The table lists 10 single layers with their band gap and mean nearest-neighbour distance. I calculated all values with PBE in VASP.

<table>
<tr><th>crystal</th><th>band gap (eV)</th><th>mean nearest-neighbour distance (Å)</th></tr>
<tr><td>ZrTiTe2Se2</td><td>0.0</td><td>2.684</td></tr>
<tr><td>FeTe</td><td>0.0</td><td>2.568</td></tr>
<tr><td>BiCl3</td><td>3.4</td><td>2.753</td></tr>
<tr><td>GeSnSe3S</td><td>0.3</td><td>2.571</td></tr>
<tr><td>Ca2FeClO3</td><td>0.0</td><td>2.195</td></tr>
<tr><td>Zr2Hf2Te5Se3</td><td>0.0</td><td>2.774</td></tr>
<tr><td>TiReS4</td><td>0.0</td><td>2.394</td></tr>
<tr><td>MgI2</td><td>3.6</td><td>2.947</td></tr>
<tr><td>ScSnBiTe4</td><td>0.8</td><td>3.042</td></tr>
<tr><td>Bi5SbTe9</td><td>0.9</td><td>3.092</td></tr>
</table>

I note that BiCl3 and Zr2Hf2Te5Se3 are close in mean nearest-neighbour distance, 2.753 Å versus 2.774 Å, yet far apart in band gap, 3.4 eV versus 0.0 eV. On the whole, the band gap follows the mean nearest-neighbour distance: a larger mean nearest-neighbour distance mostly comes with a larger band gap.

Compare Zr2Hf2Te5Se3 with GeSnSe3S: Zr2Hf2Te5Se3 has the larger mean nearest-neighbour distance (2.774 Å versus 2.571 Å), but a band gap (0.0 eV) that is smaller than that of GeSnSe3S (0.3 eV). Likewise, ScSnBiTe4 and BiCl3 do not follow the pattern. The larger mean nearest-neighbour distance belongs to ScSnBiTe4 (3.042 Å vs. 2.753 Å for BiCl3), while the band gap of ScSnBiTe4, 0.8 eV, is smaller than that of BiCl3, 3.4 eV.